We calculated the surface energy, work function and mean nearest-neighbour distance of 10 films with (11-20) faces with PBE in CP2K. The table reports the results.

| crystal | crystal structure | film | surface energy (J/m²) | work function (eV) | mean nearest-neighbour distance (Å) |
|---|---|---|---|---|---|
| AlB2(11-20) | P6/mmm | 7.5 Å | 2.1 | 4.879 | 1.9126 |
| IrRu(11-20) | WC type | 5.4 Å | 3.3 | 4.789 | 2.5783 |
| TlSbTe2(11-20) | R-3m | 11.2 Å | 0.3 | 4.268 | 3.0988 |
| AgAu(11-20) | R-3m | 5.9 Å | 1.0 | 4.538 | 2.8073 |
| Al4CoRu(11-20) | R-3m | 8.1 Å | 1.5 | 4.356 | 2.4304 |
| TaNbC2(11-20) | P-6m2 | 4.5 Å | 2.6 | 4.003 | 2.1039 |
| Nb2N(11-20) | P-31m | 10.5 Å | 2.9 | 3.485 | 2.1291 |
| SrAlGe(11-20) | P-6m2 | 4.3 Å | 0.8 | 3.442 | 2.7617 |
| NbSiGeC(11-20) | P3m1 | 3.7 Å | 1.2 | 3.366 | 2.0556 |
| ScInN2(11-20) | R-3m | 8.2 Å | 2.0 | 4.035 | 2.1931 |

Of all crystals in the table, AlB2(11-20) has the largest work function, at 4.879 eV. The smallest work function belongs to NbSiGeC(11-20), at 3.366 eV. In these data, the work function and the surface energy appear unrelated. The work function hardly separates Nb2N(11-20) (3.485 eV) from SrAlGe(11-20) (3.442 eV). The surface energy does, with 2.9 J/m² against 0.8 J/m². For the 3 crystals that contain niobium, the mean work function is 3.618 eV. It is 4.330 eV for all other crystals.